Below are 16 films that contain indium. For each one the table gives the ionisation energy, band gap and electron affinity, as calculated with r2SCAN in the unnamed plane-wave code. Structure relaxation was done separately, with PBE, ahead of the calculations reported here.

| crystal | crystal structure | film | ionisation energy (eV) | band gap (eV) | electron affinity (eV) |
|---|---|---|---|---|---|
| In5As4N(11-20) | R3m | 4.2 Å | 5.495 | 1.70 | 3.79 |
| Al2Ga2InSb5(11-20) | R3m | 4.5 Å | 5.185 | 1.40 | 3.78 |
| Ga5InAs3P3(10-10) | P31m | 6.0 Å | 5.728 | 1.23 | 4.50 |
| AlGaInBSb4(010) | Cm | 8.5 Å | 4.997 | 0.97 | 4.03 |
| In2AsP(11-20) | R3m | 8.6 Å | 5.314 | 1.30 | 4.01 |
| GaInBAs3(11-20) | P3m1 | 3.9 Å | 5.553 | 1.81 | 3.75 |
| ScInN2(11-20) | R-3m | 6.5 Å | 4.421 | 0.25 | 4.17 |
| Ga3InN4(010) | Cm | 5.0 Å | 5.619 | 1.09 | 4.53 |
| GaInAsN(11-20) | R3m | 5.6 Å | 4.895 | 0.30 | 4.59 |
| In2SbP(11-20) | P3m1 | 4.4 Å | 5.454 | 1.87 | 3.58 |
| In4P3N(11-20) | R3m | 6.1 Å | 5.271 | 0.83 | 4.44 |
| AlGaIn3As3N2(010) | Cm | 5.8 Å | 5.170 | 0.83 | 4.34 |
| GaIn2As2N(100) | Imm2 | 5.9 Å | 5.095 | 0.91 | 4.18 |
| ScAlIn2N4(010) | Cm | 8.6 Å | 5.000 | 1.38 | 3.62 |
| GaInAs2(11-20) | R3m | 10.6 Å | 5.136 | 1.01 | 4.13 |
| Al3InSb2P2(010) | Cm | 4.2 Å | 5.631 | 2.00 | 3.63 |

In most cases, the crystals with a larger band gap show a smaller electron affinity. Counterexample: Ga3InN4(010), band gap 1.09 eV, electron affinity 4.53 eV, against ScInN2(11-20), band gap 0.25 eV, electron affinity 4.17 eV. The band gap is larger for Ga3InN4(010), the electron affinity larger. Splitting the table, the 8 entries that contain nitrogen come out at a mean band gap of 0.91 eV, compared with 1.45 eV for the remainder.